Change in volume per atom and distance to the site's neighbours for a set of point defects in crystals that contain zinc

Below are 7 point defects in crystals that contain zinc with their change in volume per atom and distance to the site's neighbours. Each value was calculated in the unnamed plane-wave code with HSE06.

```
crystal      crystal structure                      defect  change in volume (%)  mean distance to neighbours (Å)
Zn2Al7                   P-31m  Cd-doped, cell of 27 atoms                 1.815                             2.90
Zn2PN3                  Cmc2_1  Sn-doped, cell of 36 atoms                 4.191                             2.00
Cu2ZnSnS4                I-42m  Ti-doped, cell of 40 atoms                −0.972                             2.29
ZnS                     P6_3mc  Nb-doped, cell of 32 atoms                 1.504                             2.45
Zn2Sn2Sb3As                 C2  Pb-doped, cell of 32 atoms                 0.202                             2.84
ZnTe               zinc blende  Sn-doped, cell of 32 atoms                 3.147                             3.03
Zn3N2                     Ia-3  In-doped, cell of 40 atoms                 2.346                             2.18
```

Sn-doped Zn2PN3 has the largest change in volume per atom in the table, 4.191 %. Ti-doped Cu2ZnSnS4 has the smallest change in volume per atom, −0.972 %. The change in volume per atom does not follow the distance to the site's neighbours in any clear way in these data.